### Lattice parameter a, transverse speed of sound and elastic constant C44 for a set of crystals with the zinc-blende structure

For 10 crystals with the zinc-blende structure, lattice parameter a, transverse speed of sound and elastic constant C44 were calculated with SevenNet at the SevenNet-0 level, and the results are collected below.

```
crystal  a (Å)  transverse speed of sound (km/s)  C44 (GPa)
BN       3.619                               8.3     311.75
SiC      4.378                               6.1     165.36
ScN      4.897                               3.9      72.46
SiGe     5.596                               2.9      34.03
ZnS      5.451                               2.8      42.62
NbC      4.862                               2.5      38.69
LiCl     5.528                               2.1      11.51
GaSb     6.218                               1.7      18.62
GeSn     6.215                               1.5      11.79
HgSe     6.274                               1.1      13.40
```

Among these crystals, BN has the highest transverse speed of sound (8.3 km/s) and HgSe the lowest (1.1 km/s). As a rule, a higher elastic constant C44 goes along with a higher transverse speed of sound in this table. The trend does not hold for HgSe and LiCl. Although HgSe has the higher elastic constant C44 (13.40 GPa against 11.51 GPa), its transverse speed of sound is lower: 1.1 km/s against 2.1 km/s.